### Calculated elastic constant C33, formation energy, mean nearest-neighbour distance and elastic constant C12 of crystals that contain iodine

Calculations were carried out with SevenNet at the SevenNet-l3i5+D3(BJ) level for 10 crystals that contain iodine. The elastic constant C33, formation energy, mean nearest-neighbour distance and elastic constant C12 obtained are listed below.

<table>
<tr><th>crystal</th><th>structure</th><th>C33 (GPa)</th><th>formation energy (eV/atom)</th><th>mean nearest-neighbour distance (Å)</th><th>C12 (GPa)</th></tr>
<tr><td>Cs2SI3Br3</td><td>R3m</td><td>16.4</td><td>-1.045</td><td>2.924</td><td>9</td></tr>
<tr><td>CsKSI3Br3</td><td>R3m</td><td>18.9</td><td>-1.008</td><td>2.896</td><td>12</td></tr>
<tr><td>Cs2PbI3Cl3</td><td>R3m</td><td>20.4</td><td>-1.328</td><td>2.999</td><td>11</td></tr>
<tr><td>K2CdI2F2</td><td>P4/mmm</td><td>32.3</td><td>-1.989</td><td>2.666</td><td>19</td></tr>
<tr><td>Cd2AsI</td><td>R3m</td><td>34.3</td><td>-0.292</td><td>2.669</td><td>34</td></tr>
<tr><td>ZnI2O6</td><td>P3</td><td>38.3</td><td>-0.731</td><td>1.873</td><td>46</td></tr>
<tr><td>Na2InH4IO4</td><td>P4/nmm</td><td>46.3</td><td>-1.341</td><td>1.445</td><td>27</td></tr>
<tr><td>KYI2F2</td><td>R3m</td><td>51.1</td><td>-2.594</td><td>2.634</td><td>23</td></tr>
<tr><td>RbNaI2O8</td><td>R-3m</td><td>52.5</td><td>-0.784</td><td>1.940</td><td>8</td></tr>
<tr><td>CuAgI2</td><td>P3m1</td><td>63.6</td><td>-0.307</td><td>2.643</td><td>31</td></tr>
</table>

Where the mean nearest-neighbour distance is larger, the elastic constant C33 is mostly lower. CuAgI2 goes against this: its mean nearest-neighbour distance is larger than that of ZnI2O6 (2.643 Å against 1.873 Å), yet its elastic constant C33 is higher (63.6 GPa against 38.3 GPa). For the 3 entries that contain caesium, the elastic constant C33 averages 18.6 GPa. The remaining entries average 45.5 GPa.